**Computed density of states near the Fermi level, volume per atom and density of selected crystals of two elements**

In the table, calculated values of the density of states near the Fermi level, volume per atom and density are given for 12 crystals of two elements. The calculations were performed with VASP at the LDA level.

```
crystal	structure	DOS within 0.2 eV of the Fermi level (states/eV per atom)	volume per atom (Å³)	density (g/cm³)
Ge7C	R3	0.21	17.78	6.08
LaB6	Pm-3m	0.13	9.87	4.90
VP	NiAs type	0.60	12.66	5.37
ThSi2	P6/mmm	0.52	19.71	8.09
Cu3Au	P6_3/mmc	0.32	12.45	12.93
AlAg	P4/nmm	0.38	15.78	7.09
PdPt	P4/nmm	1.87	14.52	17.25
Pd2Ge	P-62m	0.21	14.41	10.97
CrRe2	P-3m1	1.06	13.52	17.37
Cu3Pd	I4/mmm	0.32	11.85	10.41
WMo7	P2/m	0.64	15.19	11.69
CuH2	rutile	0.16	6.98	5.20
```

Where the density is higher, the density of states near the Fermi level is mostly higher too. Pd2Ge goes against this: its density is higher than that of VP (10.97 g/cm³ against 5.37 g/cm³), yet its density of states near the Fermi level is lower (0.21 states/eV per atom against 0.60 states/eV per atom).